Computed density and mean nearest-neighbour distance of selected crystals that contain copper

For 10 crystals that contain copper, the table reports the density and mean nearest-neighbour distance, computed at the PBE level in CP2K 2026.2. The column of mean atomic mass is computed from composition, not from the calculations.

| crystal | density (g/cm³) | mean atomic mass (u) | mean nearest-neighbour distance (Å) |
|---|---|---|---|
| Al4CuPt (I422) | 6.5 | 61.09 | 2.59 |
| YCu2SiGe (I4mm) | 6.3 | 63.34 | 2.53 |
| Mg2Cu4SiSn (P-6m2) | 5.9 | 56.20 | 2.47 |
| CuPtSn2 (P-3m1) | 10.0 | 124.01 | 2.72 |
| AlCuTe2 (I-42d) | 5.0 | 86.43 | 2.64 |
| ZrTaCu (I4mm) | 10.5 | 111.91 | 2.81 |
| Cu2AuPdSn4 (P2/m) | 8.8 | 113.17 | 2.73 |
| Sc2Cu3Ru3C2 (P4mm) | 7.5 | 60.78 | 2.14 |
| GaInCu2Se4 (I-42m) | 5.4 | 78.44 | 2.48 |
| SrCaCu2Se4 (P4/mmm) | 4.8 | 71.33 | 2.65 |

In general, a larger mean nearest-neighbour distance is accompanied by a higher mean atomic mass, with some exceptions. The tendency does not hold for Al4CuPt and GaInCu2Se4. Although the mean nearest-neighbour distance of Al4CuPt is larger (2.59 Å compared with 2.48 Å), its mean atomic mass, 61.09 u, is lower than that of GaInCu2Se4, 78.44 u. A second departure from the tendency appears in the comparison of ZrTaCu with CuPtSn2. Here ZrTaCu has the larger mean nearest-neighbour distance (2.81 Å versus 2.72 Å), whereas its mean atomic mass, 111.91 u, is lower than the 124.01 u computed for CuPtSn2.